**Results for substitution energy and maximum gap near the Fermi level of point defects in crystals that contain oxygen**

The substitution energy and maximum gap near the Fermi level of 10 point defects in crystals that contain oxygen have been calculated with HSE06, using VASP. The results are collected in the following table.

```
crystal  crystal structure                      defect  substitution energy (eV)  max. gap near the Fermi level (eV)
CuScO2            P6_3/mmc   Y-doped, cell of 32 atoms                       0.3                                 3.7
ZnAl2O4             spinel  Se-doped, cell of 28 atoms                       6.2                                 3.4
Ta2O5                 Cmmm  Ru-doped, cell of 28 atoms                       8.0                                 2.0
Sr2TiO4             I4/mmm  Se-doped, cell of 35 atoms                       6.1                                 2.8
HfO2              P4_2/nmc  Rh-doped, cell of 24 atoms                       9.9                                 2.5
Y2O3                  C2/m  Lu-doped, cell of 30 atoms                       0.2                                 5.6
ZrO2                P2_1/c  Pt-doped, cell of 24 atoms                      10.4                                 3.9
Bi2SeO2             I4/mmm  In-doped, cell of 25 atoms                      −0.2                                 1.4
MgMoO4                C2/m  Ta-doped, cell of 24 atoms                       0.1                                 3.5
SiO2              P4_2/mnm  Pt-doped, cell of 48 atoms                       7.8                                 5.0
```

The maximum gap near the Fermi level does not follow the substitution energy in any clear way here. The defects are taken as neutral, and their energies refer to atoms exchanged with the pure elements.